Below are 6 sheets that contain zirconium with their mean nearest-neighbour distance and electron affinity. All values were calculated with LDA in GPAW.

```
crystal             form  mean nearest-neighbour distance (Å)  electron affinity (eV)
ZrHf4S10    single layer                                 2.51                     5.5
Zr2PtSnSe8  single layer                                 2.56                     5.3
ZrCl2       single layer                                 2.56                     4.1
ZrSe2           3 layers                                 2.65                     5.5
ZrBr2       single layer                                 2.70                     3.9
ZrI2        single layer                                 2.88                     3.9
```

The table suggests that the electron affinity tends to be smaller in crystals whose mean nearest-neighbour distance is larger, at least as a rule. ZrSe2 goes against this: its mean nearest-neighbour distance is larger than that of Zr2PtSnSe8 (2.65 Å against 2.56 Å), yet its electron affinity is larger (5.5 eV against 5.3 eV).